Using GPAW with HSE06@PBE, gap between filled and empty levels and maximum atomic spin moment were computed for 10 point defects in crystals that contain silicon, and these values make up the table below. The crystal structures used here had previously been relaxed with PBE.

```
crystal    crystal structure                                            defect  gap between filled and empty levels (eV)  max. spin moment of an atom (μB)
Mg2SiGeN4                 Pc         N vacancy (site 4 of 4), cell of 31 atoms                                     1.063                             0.144
Y2SiGeO7                  Cm                         F-doped, cell of 33 atoms                                     1.425                             0.161
LiSiNO                Pca2_1                       N vacancy, cell of 31 atoms                                     1.635                             0.172
Ge2SiN4                   Cc                  N interstitial, cell of 29 atoms                                     1.530                             0.176
Si3N4                   P31c  N-on-Si antisite (site 2 of 2), cell of 28 atoms                                     1.648                             0.204
SiC                   P6_3mc                  C interstitial, cell of 73 atoms                                     0.993                             0.219
Si3Ge3N8                  R3                         C-doped, cell of 28 atoms                                     2.261                             0.234
Si3GeO8                  P-4                         B-doped, cell of 24 atoms                                     1.957                             0.270
SiGeO4                C222_1                                           6.25% N                                     3.004                             0.295
LuTaSi2O8                I-4        Si vacancy (site 1 of 2), cell of 23 atoms                                     2.420                             0.436
```

As a rule, though not without exceptions, a larger gap between filled and empty levels goes together with a larger maximum atomic spin moment in this table. Against the tendency, the N vacancy in LiSiNO combines a larger gap between filled and empty levels than the C interstitial in SiC (1.635 eV against 0.993 eV) with a maximum atomic spin moment that is smaller (0.172 μB against 0.219 μB). The gap between filled and empty levels ranges from 0.993 eV for the C interstitial in SiC up to 3.004 eV for SiGeO4 with 6.25% N. The 5 crystals that contain oxygen have a mean gap between filled and empty levels of 2.088 eV. The others average 1.499 eV.